### Results for sulfur-doped crystals that contain oxygen: gap between filled and empty levels and distance to the site's neighbours

The table below lists the gap between filled and empty levels and distance to the site's neighbours of 10 sulfur-doped crystals that contain oxygen, as they were calculated with PBE in VASP 6.6.1.

```
crystal	crystal structure	defect	gap between filled and empty levels (eV)	mean distance to neighbours (Å)
H3ClO	–	S-doped, sheet, cell of 20 atoms	5.61	1.420
Zn5CdO6	P3m1	S-doped, cell of 48 atoms	0.10	2.251
CaCd5O6	C2/m	S-doped, cell of 24 atoms	0.03	2.577
Mg3ZnO4	Pm-3m	S-doped, cell of 32 atoms	1.96	2.334
KMg3ZnAsO3	Amm2	S-doped, cell of 36 atoms	0.00	2.902
Mg2Zn3O5	R3m	S-doped, cell of 30 atoms	1.06	2.295
LaZnSbO	P4/nmm	S-doped, cell of 32 atoms	0.00	2.682
Ta3NbO10	Cm	S-doped, cell of 28 atoms	2.15	2.431
Zn3Cd2O5	Cm	S-doped, cell of 30 atoms	0.14	2.400
CuBiSeO	P4/nmm	S-doped, cell of 32 atoms	0.31	2.379
```

Where the gap between filled and empty levels was larger, the distance to the site's neighbours was mostly smaller. One exception was S-doped Ta3NbO10: its gap between filled and empty levels was larger than that of S-doped Zn5CdO6 (2.15 eV against 0.10 eV), yet its distance to the site's neighbours, 2.431 Å, was larger than the 2.251 Å of S-doped Zn5CdO6.